Electron affinity, ionisation energy and minimum direct gap of single layers, computed values

The electron affinity, ionisation energy and minimum direct gap of the 7 single layers in the following table are calculated values, obtained with PBE+D3 as implemented in GPAW. The calculations start from structures that had already been relaxed with PBE.

```
crystal    electron affinity (eV)  ionisation energy (eV)  minimum direct gap (eV)
BiSb3Te6                    3.937                    4.52                     0.69
BiI3                        4.028                    6.60                     2.69
BiBr3                       4.321                    7.28                     3.07
BiSb5Te9                    4.405                    5.08                     0.90
BiCl3                       4.481                    7.80                     3.33
Be2SnSe6O                   4.516                    5.94                     1.42
BiSb5Se9                    4.998                    5.50                     0.76
```

There is a general tendency for the minimum direct gap to be larger in crystals whose ionisation energy is higher. This is not without exceptions. BiSb5Se9, whose ionisation energy of 5.50 eV is higher than that of BiSb5Te9 (5.08 eV), has a minimum direct gap of 0.76 eV, which is smaller than the 0.90 eV of BiSb5Te9. Averaged over the 3 entries that contain antimony, the ionisation energy is 5.03 eV, compared with 6.91 eV for the rest.